## Calculated density and volume per atom of crystals of two elements

We calculate the density and volume per atom of 9 crystals of two elements with PET-OMat-S+D3(BJ), using UPET, and collect the results in the table below. Unlike the other columns, the mean atomic mass comes from the chemical formula, not from a calculation.

```
crystal	structure	density (g/cm³)	volume per atom (Å³)	mean atomic mass (u)
LaI3	R-3	4.7	46.083	130
CuCl2	C2/m	3.5	21.015	45
CoGe	P2_13	9.1	12.021	66
HfO2	fluorite	10.9	10.709	70
Sc2O3	P6/mmm	3.1	14.783	28
MgTe	P6_422	4.4	28.948	76
SbSe2	C2/m	5.9	26.109	93
GeO2	P3_121	4.2	13.704	35
CsBr	rock salt	3.7	48.132	106
```

The volume per atom ranges from 10.709 Å³ for HfO2 up to 48.132 Å³ for CsBr. In general, a larger volume per atom goes with a higher mean atomic mass in this table. Sc2O3 does not fit this tendency: its volume per atom is larger than that of HfO2 (14.783 Å³ against 10.709 Å³), yet its mean atomic mass is lower, 28 u against 70 u. The 3 crystals that contain oxygen have a mean volume per atom of 13.065 Å³. The others average 30.385 Å³.